Work function and density of states near the Fermi level of films that contain silicon

The table lists the work function and density of states near the Fermi level of 8 films that contain silicon. All values were calculated with BLYP in SIESTA 5.4.2. r2SCAN was used for the preceding structure relaxation.

```json
[
  {"crystal": "Si6GeC(11-20)", "crystal structure": "R3m", "film": "9.2 Å", "work function (eV)": 4.5, "DOS within 0.2 eV of the Fermi level (states/eV per atom)": 0.26},
  {"crystal": "Pd2SiGe(010)", "crystal structure": "Pmc2_1", "film": "18.5 Å", "work function (eV)": 3.9, "DOS within 0.2 eV of the Fermi level (states/eV per atom)": 0.36},
  {"crystal": "NiSi(001)", "crystal structure": "P2_13", "film": "6.7 Å", "work function (eV)": 4.1, "DOS within 0.2 eV of the Fermi level (states/eV per atom)": 0.36},
  {"crystal": "CoNi3Si4(110)", "crystal structure": "Pmc2_1", "film": "8.5 Å", "work function (eV)": 4.1, "DOS within 0.2 eV of the Fermi level (states/eV per atom)": 0.42},
  {"crystal": "Sc2AlSi2(100)", "crystal structure": "P4/mbm", "film": "19.6 Å", "work function (eV)": 2.8, "DOS within 0.2 eV of the Fermi level (states/eV per atom)": 0.47},
  {"crystal": "BaSi(100)", "crystal structure": "Cmcm", "film": "4.9 Å", "work function (eV)": -0.1, "DOS within 0.2 eV of the Fermi level (states/eV per atom)": 0.79},
  {"crystal": "VMo4Si2Ge(101)", "crystal structure": "I4/mcm", "film": "8.6 Å", "work function (eV)": 3.7, "DOS within 0.2 eV of the Fermi level (states/eV per atom)": 0.79},
  {"crystal": "TiTaSi2(11-20)", "crystal structure": "R-3m", "film": "5.4 Å", "work function (eV)": 3.9, "DOS within 0.2 eV of the Fermi level (states/eV per atom)": 0.93}
]
```

Crystals with a higher density of states near the Fermi level mostly have a smaller work function. The tendency has exceptions. Compare TiTaSi2(11-20) with Sc2AlSi2(100). The density of states near the Fermi level of TiTaSi2(11-20) is higher, at 0.93 states/eV per atom versus 0.47 states/eV per atom. Its work function, at 3.9 eV versus 2.8 eV, is larger all the same. The density of states near the Fermi level ranges from 0.26 states/eV per atom for Si6GeC(11-20) to 0.93 states/eV per atom for TiTaSi2(11-20).